The table lists net spin moment per atom, formation energy and degree of spin polarisation near the Fermi level for 7 crystals of space group I4/mmm, calculated with PBEsol in VASP.

| crystal | net moment per atom (μB) | formation energy (eV/atom) | degree of spin polarisation (%) |
|---|---|---|---|
| Nd2CuO4 | 0.8 | −2.705 | 95 |
| Na2CuO2 | 0.2 | −1.070 | 95 |
| Fe4CoO5 | 1.9 | −0.844 | 89 |
| VRh2Sn | 0.3 | −0.432 | 70 |
| Co4Pt5 | 1.0 | −0.060 | 43 |
| GdRu2Pb2 | 1.4 | 0.191 | 27 |
| MnFe2Pt | 2.2 | 0.014 | 5 |

In this table, a higher degree of spin polarisation near the Fermi level usually comes with a lower formation energy. An exception: GdRu2Pb2 has a higher degree of spin polarisation near the Fermi level than MnFe2Pt (27 % against 5 %), yet its formation energy is higher (0.191 eV/atom against 0.014 eV/atom). The formation energy is highest for GdRu2Pb2 (0.191 eV/atom) and lowest for Nd2CuO4 (−2.705 eV/atom).